**A survey of band gap and lattice parameter a in crystals of space group P-6m2 that contain oxygen**

Calculations with SCAN in VASP 6.6.1 supplied the band gap and lattice parameter a for the 9 crystals of space group P-6m2 that contain oxygen listed here. No calculation was needed for the mean atomic mass, which is fixed by the composition of each crystal.

| crystal | band gap (eV) | mean atomic mass (u) | a (Å) |
|---|---|---|---|
| LuSc2AlO6 | 3.959 | 38.79 | 3.4209 |
| La2YAlO6 | 3.942 | 48.97 | 3.8021 |
| YSc2AlO6 | 3.917 | 30.18 | 3.4625 |
| Sc2AlInO6 | 2.975 | 32.77 | 3.3854 |
| La2AlBiO6 | 2.548 | 60.98 | 3.8706 |
| KCdCO3F | 2.546 | 32.93 | 5.0365 |
| Sc2AlBiO6 | 2.326 | 42.19 | 3.5589 |
| KCdCClO3 | 2.091 | 35.28 | 5.0913 |
| KCdHCO3 | 1.889 | 30.36 | 5.2820 |

As a rule, though not without exceptions, the lattice parameter a falls as the band gap rises. The tendency does not hold everywhere. For La2YAlO6, the band gap is 3.942 eV, above the 2.975 eV of Sc2AlInO6, but the lattice parameter a of La2YAlO6, 3.8021 Å, is larger than that of Sc2AlInO6, 3.3854 Å. A further departure from the trend concerns La2AlBiO6 and Sc2AlBiO6. Although the band gap of La2AlBiO6 is larger, at 2.548 eV compared with 2.326 eV, its lattice parameter a is larger, with 3.8706 Å against 3.5589 Å for Sc2AlBiO6. The spread in band gap is bounded by KCdHCO3, at 1.889 eV, and LuSc2AlO6, at 3.959 eV.